Each row is one of 11 crystals of three elements, and the columns give its volume per atom and density as calculated with r2SCAN using GPAW.

\begin{tabular}{lrrr}
\hline
crystal & structure & volume per atom (Å³) & density (g/cm³) \\
\hline
CrSBr & Pmmn & 23.6 & 3.9 \\
Ti2AlC & P6\_3/mmc & 13.8 & 4.0 \\
TiSeS & P3m1 & 21.7 & 4.0 \\
CsSnI3 & cubic perovskite & 47.8 & 4.4 \\
EuMg2Sb2 & P-3m1 & 29.5 & 5.0 \\
GaGeTe & R-3m & 28.7 & 5.2 \\
Ti2GaC & P6\_3/mmc & 13.6 & 5.4 \\
MoSeS & P-3m1 & 20.8 & 5.5 \\
BaTiO3 & cubic perovskite & 12.9 & 6.0 \\
BiTeBr & P3m1 & 36.5 & 6.3 \\
Bi2Te2Se & R-3m & 34.2 & 7.3 \\
\hline
\end{tabular}

Start with the extremes: the density is highest for Bi2Te2Se, at 7.3 g/cm³, and lowest for CrSBr, at 3.9 g/cm³. In this table, volume per atom and density show no clear relation. Density is the mean atomic mass divided by the volume per atom. With mass in u and volume in Å³, multiply by 1.6605 to get g/cm³. Take the 3 crystals that contain tellurium. Their mean density is 6.3 g/cm³, against 4.8 g/cm³ for the others. Compare Ti2AlC and Ti2GaC: the volume per atom is almost equal (13.8 Å³ against 13.6 Å³), while the density is 4.0 g/cm³ against 5.4 g/cm³.